This table collects PBE results for the band gap and mean nearest-neighbour distance of 10 crystals that contain potassium. I performed the calculations with VASP. The mean atomic mass in the table is not a result of the calculations but follows directly from each formula.

```
crystal    structure  band gap (eV)  mean nearest-neighbour distance (Å)  mean atomic mass (u)
KRuO4         I4_1/a            0.0                                 1.93                 34.03
K2NCl          P-6m2            0.0                                 2.65                 31.91
KHgSb          P-6m2            0.0                                 3.18                120.48
KSbSO2          P4mm            0.0                                 2.24                 44.98
KCuH2O2         Amm2            0.0                                 1.41                 22.78
K2NaInAs2       Ibam            0.6                                 3.03                 60.97
K3SbSe4          R3c            1.4                                 2.82                 69.37
KSrLaTeO6      F-43m            2.3                                 2.18                 48.92
KScHfSnO6         Pm            2.5                                 2.08                 47.72
KLiH2O2           Pm            3.0                                 1.41                 13.34
```

A larger mean nearest-neighbour distance mostly goes along with a higher mean atomic mass in this set. An exception: K2NCl has a larger mean nearest-neighbour distance than KScHfSnO6 (2.65 Å against 2.08 Å), yet its mean atomic mass of 31.91 u is lower than the 47.72 u of KScHfSnO6.